**Computed lattice parameters a for a set of crystals of space group R3c**

We report the lattice parameters a of 6 crystals of space group R3c, calculated at the PBE level with the unnamed plane-wave code. The mean atomic mass listed in the table is obtained from the composition alone and not from the calculations.

```
crystal  mean atomic mass (u)  a (Å)
SnTeO3                  58.86  6.531
PbZrO3                  69.28  5.912
YNbN3                   44.77  5.631
ZnSnO3                  46.42  5.341
LiTaO3                  47.18  5.192
LiNbO3                  29.57  5.190
```

A larger lattice parameter a is, for the most part, accompanied by a higher mean atomic mass. One exception is YNbN3 relative to LiTaO3. The lattice parameter a is 5.631 Å for YNbN3 and 5.192 Å for LiTaO3, but the mean atomic mass of YNbN3, 44.77 u, is lower than the 47.18 u of LiTaO3. Of the crystals considered, SnTeO3 has the largest lattice parameter a, at 6.531 Å, whereas LiNbO3 has the smallest, at 5.190 Å. The lattice parameter a of LiTaO3 (5.192 Å) is very close to that of LiNbO3 (5.190 Å), whereas their mean atomic masses are distinctly different, at 47.18 u and 29.57 u respectively.